## Table of effective hole mass, minimum direct gap and effective electron mass, crystals that contain lead

Scope: 10 crystals that contain lead. Quantities: effective hole mass, minimum direct gap and effective electron mass. All were calculated with LDA in GPAW. Before these calculations, the structures were relaxed with r2SCAN.

```
crystal            hole mass (mₑ)  minimum direct gap (eV)  electron mass (mₑ)
Pb4Se3S (P-6m2)             0.245                      1.0               0.237
MgPbTeSe (R3m)              0.253                      0.8               0.218
PbHCl (P4/nmm)              0.388                      2.1               0.235
HfTiPb2O6 (Fm-3m)           0.435                      2.4               0.726
HgPb3Se2S2 (Cm)             0.465                      1.1               0.283
ZnPb3Se2S2 (P3m1)           0.607                      1.5               0.481
CsPbF3 (R3c)                0.632                      3.4               0.935
ZnPbSeS (P3m1)              0.637                      1.1               0.643
ZrAl2PbO6 (I-42m)           0.749                      2.8               0.942
CdPbS2 (P-4m2)              0.803                      1.2               0.345
```

Sorting by effective electron mass roughly sorts by minimum direct gap too. A larger effective electron mass mostly means a larger minimum direct gap. Compare ZnPbSeS and PbHCl. Effective electron mass: 0.643 mₑ and 0.235 mₑ. Minimum direct gap: 1.1 eV and 2.1 eV. So ZnPbSeS has the larger effective electron mass but the smaller minimum direct gap. The 5 crystals that contain selenium have a mean minimum direct gap of 1.1 eV. The others average 2.4 eV.